## Crystals with the zinc-blende structure that contain copper: density and volume per atom

Using PBE in VASP, we calculated the density and volume per atom of 7 crystals with the zinc-blende structure that contain copper, and the results are listed below. Mean atomic mass needs no calculation of the crystal. It is fixed by the formula.

```
crystal  density (g/cm³)  volume per atom (Å³)  mean atomic mass (u)
CuSi                 4.0                  18.9                    46
CuCl                 4.1                  20.0                    49
CuP                  4.4                  17.6                    47
ZrCu                 5.2                  24.8                    77
CdCu                 5.4                  26.9                    88
CuI                  5.6                  28.1                    95
CuW                 10.2                  20.1                   124
```

For volume per atom, the extremes are CuI (28.1 Å³), with the largest value, and CuP (17.6 Å³), with the smallest value. A higher mean atomic mass mostly comes with a larger volume per atom in this table, though not in every case. Counterexample: CuW, mean atomic mass 124 u, volume per atom 20.1 Å³, against CdCu, mean atomic mass 88 u, volume per atom 26.9 Å³. The mean atomic mass is higher for CuW, the volume per atom smaller.